# Overview of the calculated density of states near the Fermi level and work function of films that contain iridium

The table collects the calculated density of states near the Fermi level and work function of 11 films that contain iridium, obtained with RPBE as implemented in SIESTA. Prior to these calculations, the structures were relaxed with PBEsol.

```json
[
  {"crystal": "CaHfZnIr(110)", "crystal structure": "F-43m", "film": "4.7 Å", "DOS within 0.2 eV of the Fermi level (states/eV per atom)": 0.96, "work function (eV)": 1.959},
  {"crystal": "FeIrRu(0001)", "crystal structure": "–", "film": "13 Å, Fe at the surface", "DOS within 0.2 eV of the Fermi level (states/eV per atom)": 1.20, "work function (eV)": 4.279},
  {"crystal": "Ga3Ir(100)", "crystal structure": "P4_2/mnm", "film": "16.2 Å", "DOS within 0.2 eV of the Fermi level (states/eV per atom)": 0.32, "work function (eV)": 4.356},
  {"crystal": "CoIr(001)", "crystal structure": "C2/m", "film": "8.6 Å", "DOS within 0.2 eV of the Fermi level (states/eV per atom)": 1.53, "work function (eV)": 4.432},
  {"crystal": "CoIrRu(0001)", "crystal structure": "–", "film": "13 Å, Co at the surface", "DOS within 0.2 eV of the Fermi level (states/eV per atom)": 1.26, "work function (eV)": 4.437},
  {"crystal": "PdIrGe(100)", "crystal structure": "P4/nmm", "film": "5.7 Å", "DOS within 0.2 eV of the Fermi level (states/eV per atom)": 0.74, "work function (eV)": 4.569},
  {"crystal": "AgIrRu(0001)", "crystal structure": "–", "film": "13 Å, Ag at the surface", "DOS within 0.2 eV of the Fermi level (states/eV per atom)": 0.77, "work function (eV)": 4.606},
  {"crystal": "Al2CoIr(110)", "crystal structure": "Heusler", "film": "8.3 Å", "DOS within 0.2 eV of the Fermi level (states/eV per atom)": 0.62, "work function (eV)": 4.685},
  {"crystal": "NiIrSi2(110)", "crystal structure": "Pmm2", "film": "8.9 Å", "DOS within 0.2 eV of the Fermi level (states/eV per atom)": 0.32, "work function (eV)": 4.701},
  {"crystal": "PdIr(10-11)", "crystal structure": "R-3m", "film": "9.4 Å", "DOS within 0.2 eV of the Fermi level (states/eV per atom)": 1.28, "work function (eV)": 4.755},
  {"crystal": "IrRu2(0001)", "crystal structure": "–", "film": "13 Å, Ru at the surface", "DOS within 0.2 eV of the Fermi level (states/eV per atom)": 1.17, "work function (eV)": 4.805}
]
```

- The work function is largest for IrRu2(0001) (4.805 eV) and smallest for CaHfZnIr(110) (1.959 eV).
- No clear relation between work function and density of states near the Fermi level is apparent in this table.
- The crystals Al2CoIr(110) and PdIr(10-11) have nearly the same work function (4.685 eV and 4.755 eV) but clearly different densities of states near the Fermi level (0.62 states/eV per atom and 1.28 states/eV per atom).